Calculations with PBE in ABINIT 10.8.3 were carried out for 8 crystals that contain oxygen. The table gives the resulting minimum direct gap and effective electron mass. The geometries were taken from an earlier relaxation carried out with r2SCAN. The mean atomic mass requires no calculation of the crystal, as it is fixed by the chemical formula.

```
crystal,minimum direct gap (eV),mean atomic mass (u),electron mass (mₑ)
CaSnO3 (cubic perovskite),2.793,41.36,0.2
CaHfO3 (cubic perovskite),4.055,53.31,0.5
NaCoO2 (R-3m),0.892,28.48,1.1
Ba2TiSnO6 (Fm-3m),2.982,53.72,0.5
Ba2HfTiO6 (Fm-3m),2.430,59.70,0.6
KAlSiO4 (P6_3),4.790,22.59,0.5
CaTiO3 (cubic perovskite),2.409,27.19,0.6
CsAlSiO4 (P6_3),4.850,36.00,0.4
```

At the two ends of the range in minimum direct gap are NaCoO2, with 0.892 eV, and CsAlSiO4, with 4.850 eV. As a rule, the crystals whose effective electron mass is larger are those whose minimum direct gap is smaller. The tendency is not without exceptions. Not every pair follows the trend, however. KAlSiO4 has a larger effective electron mass than CaSnO3, with 0.5 mₑ compared with 0.2 mₑ, but its minimum direct gap of 4.790 eV is larger than the 2.793 eV of CaSnO3.